This table holds mean nearest-neighbour distance and minimum direct gap of 9 crystals of space group I-4, each computed with PBE+D3 using SIESTA 5.4.2.

| crystal | mean nearest-neighbour distance (Å) | minimum direct gap (eV) |
|---|---|---|
| Ga5AsP4 | 2.40 | 1.433 |
| AlGa4N5 | 1.93 | 2.192 |
| Cu2HgSiSe4 | 2.41 | 0.191 |
| AlGa4P5 | 2.38 | 2.084 |
| AlGa4As5 | 2.48 | 0.661 |
| Ga2CdS4 | 2.35 | 2.262 |
| Ga2CdSe4 | 2.49 | 1.401 |
| AlGa4Sb5 | 2.68 | 0.180 |
| Ga2CdTe4 | 2.70 | 1.101 |

- Where the minimum direct gap is larger, the mean nearest-neighbour distance is smaller in most cases.
- The comparison between Ga2CdSe4 and Cu2HgSiSe4 breaks the pattern. The minimum direct gap is 1.401 eV for Ga2CdSe4 and 0.191 eV for Cu2HgSiSe4, but the mean nearest-neighbour distance of Ga2CdSe4, 2.49 Å, is larger than the 2.41 Å found for Cu2HgSiSe4.
- Going down the group in Ga2CdS4 2.35 Å, Ga2CdSe4 2.49 Å, Ga2CdTe4 2.70 Å, the mean nearest-neighbour distance goes up at each step.
- Of all entries, Ga2CdTe4 has the largest mean nearest-neighbour distance at 2.70 Å, while AlGa4N5 has the smallest at 1.93 Å.